## Table of maximum shift of a host atom, density of states near the Fermi level and outward shift of the neighbours for point defects in crystals that contain germanium

Listed below are 6 point defects in crystals that contain germanium with their maximum shift of a host atom, density of states near the Fermi level and outward shift of the neighbours, as obtained from PBEsol calculations in VASP.

```
crystal	crystal structure	defect	max. shift of a host atom (Å)	DOS within 0.4 eV of the Fermi level (states/eV per atom)	mean outward shift of neighbours (Å)
Ti3Co3Si2Ge	P-62m	Ge-on-Si antisite, cell of 27 atoms	0.052	0.73	0.03
Hf4Co7Ge6	Im-3m	Hf-on-Co antisite (6-fold site), cell of 34 atoms	0.105	0.51	0.11
Si2GeSnC2	P3m1	Sn-on-Ge antisite, cell of 24 atoms	0.155	0.18	0.13
WMoSi3Ge	P4mm	Si vacancy (next to 1 Ge, 4 Mo, 4 Si and 1 W), cell of 23 atoms	0.170	0.36	-0.03
Si4GeC	P3m1	Si-on-C antisite, cell of 24 atoms	0.323	0.12	0.28
Si9GeC2	Pm	Ge-on-C antisite (site 2 of 2), cell of 24 atoms	0.330	0.10	0.30
```

A tendency is seen for the outward shift of the neighbours to be smaller where the density of states near the Fermi level is higher. An exception to this tendency is the Ge-on-Si antisite in Ti3Co3Si2Ge: its density of states near the Fermi level is higher than that of the Si vacancy in WMoSi3Ge (0.73 states/eV per atom against 0.36 states/eV per atom), yet its outward shift of the neighbours is larger (0.03 Å against -0.03 Å). Among the listed crystals, the outward shift of the neighbours of the Ge-on-C antisite in Si9GeC2 is largest and that of the Si vacancy in WMoSi3Ge is smallest, with 0.30 Å and -0.03 Å respectively. The 3 crystals that contain carbon have a mean outward shift of the neighbours of 0.24 Å, the remaining ones a mean of 0.04 Å.